### Calculated ionisation energy, electron affinity and band gap of films that contain phosphorus

Given below are ionisation energy, electron affinity and band gap of 6 films that contain phosphorus, as calculated with vdW-DF-cx using VASP. A separate PBE relaxation preceded these calculations.

| crystal | crystal structure | film | ionisation energy (eV) | electron affinity (eV) | band gap (eV) |
|---|---|---|---|---|---|
| BaGaCuP2(100) | I-4m2 | 7.9 Å | 3.76 | 3.51 | 0.249 |
| AlGaTlP3(010) | Imm2 | 6.0 Å | 5.24 | 4.87 | 0.367 |
| AuPS4(100) | I-4 | 13.1 Å | 5.86 | 5.31 | 0.550 |
| AlIn2P3(11-20) | P3m1 | 8.2 Å | 5.51 | 4.07 | 1.442 |
| Al5As2P3(100) | Imm2 | 4.0 Å | 5.95 | 3.79 | 2.164 |
| AlPO4(001) | P2_1 | 9.0 Å | 7.91 | 4.15 | 3.757 |

A tendency is seen: as the band gap rises, the ionisation energy mostly rises with it. Against this trend, the ionisation energy of AlIn2P3(11-20) (5.51 eV) is lower than that of AuPS4(100) (5.86 eV), even though the band gap of AlIn2P3(11-20) (1.442 eV) is larger than that of AuPS4(100) (0.550 eV). The ionisation energy ranges from 3.76 eV for BaGaCuP2(100) to 7.91 eV for AlPO4(001).